Calculations with LAK in VASP provided the degree of spin polarisation near the Fermi level and net spin moment per atom for the 8 crystals of three elements in the following table. The crystal structures were relaxed with rev-vdW-DF2 before these calculations. The column of mean atomic mass derives from the chemical formula rather than from the calculations.

| crystal | structure | mean atomic mass (u) | degree of spin polarisation (%) | net moment per atom (μB) |
|---|---|---|---|---|
| TaCrTe4 | P2/m | 124 | 16 | 0.46 |
| CrPtS4 | P2/m | 63 | 19 | 0.43 |
| ReMoS4 | P-6m2 | 68 | 97 | 0.17 |
| CrFeI4 | Cm | 103 | 50 | 1.32 |
| V2TeSe2 | R3m | 77 | 93 | 0.81 |
| ReMoSe4 | P-6m2 | 100 | 99 | 0.17 |
| VPtS4 | P2/m | 62 | 72 | 0.18 |
| ReMoTe4 | P-6m2 | 132 | 99 | 0.17 |

There is a tendency for the net spin moment per atom to be smaller where the degree of spin polarisation near the Fermi level is higher. This does not hold for CrFeI4 and TaCrTe4. The degree of spin polarisation near the Fermi level of CrFeI4 is higher (50 % against 16 %), while its net spin moment per atom is larger (1.32 μB against 0.46 μB). Split by whether they contain rhenium, the crystals give mean values of net spin moment per atom of 0.17 μB for the 3 that do and 0.64 μB for those that do not.